The table lists the density and mean nearest-neighbour distance of 8 crystals of space group Pmn2_1, calculated with PET-MAD-S 1.6 in UPET 0.3.1. The mean atomic mass follows directly from each formula.

| crystal | density (g/cm³) | mean nearest-neighbour distance (Å) | mean atomic mass (u) |
|---|---|---|---|
| BeSiN2 | 3.2 | 1.706 | 16.3 |
| ZnSiP2 | 3.4 | 2.234 | 38.9 |
| AlHO2 | 3.5 | 1.359 | 15.0 |
| InBAsP | 5.1 | 2.135 | 57.9 |
| Sr4PdPb | 5.1 | 3.220 | 110.7 |
| GaHO2 | 5.4 | 1.381 | 25.7 |
| InHO2 | 6.1 | 1.431 | 37.0 |
| ZrPdSi2 | 6.7 | 2.560 | 63.5 |

The mean nearest-neighbour distance mostly rises with the mean atomic mass: a higher mean atomic mass tends to mean a larger mean nearest-neighbour distance. InBAsP and ZnSiP2 run against this: InBAsP has the higher mean atomic mass (57.9 u against 38.9 u), yet its mean nearest-neighbour distance is smaller (2.135 Å against 2.234 Å). The mean nearest-neighbour distance is largest for Sr4PdPb and smallest for AlHO2, at 3.220 Å and 1.359 Å.